**Elastic constant C33 and Young's modulus of crystals of three elements**

The table below lists elastic constant C33 and Young's modulus for 9 crystals of three elements, calculated with PET-OMat-S in UPET.

| crystal | C33 (GPa) | Young's modulus (GPa) |
|---|---|---|
| Ru4Ge3Sn (R3) | 238 | 166 |
| Nb3CN2 (P-6m2) | 700 | 458 |
| SrAs2O6 (P-31m) | 140 | 143 |
| InCoNi (P6_3/mmc) | 310 | 87 |
| TaW3N4 (P-3m1) | 699 | 517 |
| ZrWB4 (P-6m2) | 579 | 460 |
| CaAg3Pt2 (P6/mmm) | 202 | 108 |
| Sc2CN (R-3m) | 344 | 206 |
| ZrHf4N5 (R-3m) | 385 | 343 |

Broadly, a higher elastic constant C33 comes with a higher Young's modulus in this table, although the pattern is not strict. Compare InCoNi and SrAs2O6: elastic constant C33 310 GPa and 140 GPa, Young's modulus 87 GPa and 143 GPa. Here the crystal with the higher elastic constant C33 has the lower Young's modulus, against the trend. The mean elastic constant C33 is 532 GPa for the 4 crystals that contain nitrogen and 294 GPa for the rest.